Calculated volume per atom, formation energy and net spin moment per atom of crystals of four elements

Each row is one of 14 crystals of four elements, and the columns give its volume per atom, formation energy and net spin moment per atom as calculated with PBE using VASP.

| crystal | structure | volume per atom (Å³) | formation energy (eV/atom) | net moment per atom (μB) |
|---|---|---|---|---|
| FeCoNi5Pt | P4/mmm | 11.7 | -0.062 | 1.02 |
| MgMnNi2Cu2 | Cmc2_1 | 13.2 | -0.052 | 0.75 |
| TlCo9HgPb | I4mm | 13.7 | 0.465 | 1.07 |
| Y2Mn2AlB2 | C2/c | 14.7 | -0.308 | 0.00 |
| Y3Fe4Co9B2 | P6/mmm | 13.1 | -0.264 | 1.00 |
| Hf4Fe6CoGe6 | Im-3m | 14.3 | -0.471 | 0.29 |
| La2TiMnO6 | P4/mmm | 12.1 | -2.913 | 0.29 |
| Sc3Mn2OsSi3 | Amm2 | 15.8 | -0.661 | 0.50 |
| Ti2Ta2Co2C | I-4m2 | 13.5 | -0.456 | 0.02 |
| SrFePd3C | Pnma | 16.4 | -0.012 | 0.00 |
| Mn4CoB2P | I4/mcm | 9.8 | -0.442 | 1.15 |
| Mg3VAl9Si5 | P-62m | 17.4 | -0.009 | 0.00 |
| FeCuGe2O6 | R3 | 10.4 | -1.269 | 0.50 |
| Sr4NiPd4P5 | Cmcm | 20.1 | -0.930 | 0.00 |

TlCo9HgPb has the highest formation energy, 0.465 eV/atom, and La2TiMnO6 the lowest, -2.913 eV/atom. In this table, formation energy and volume per atom show no clear relation.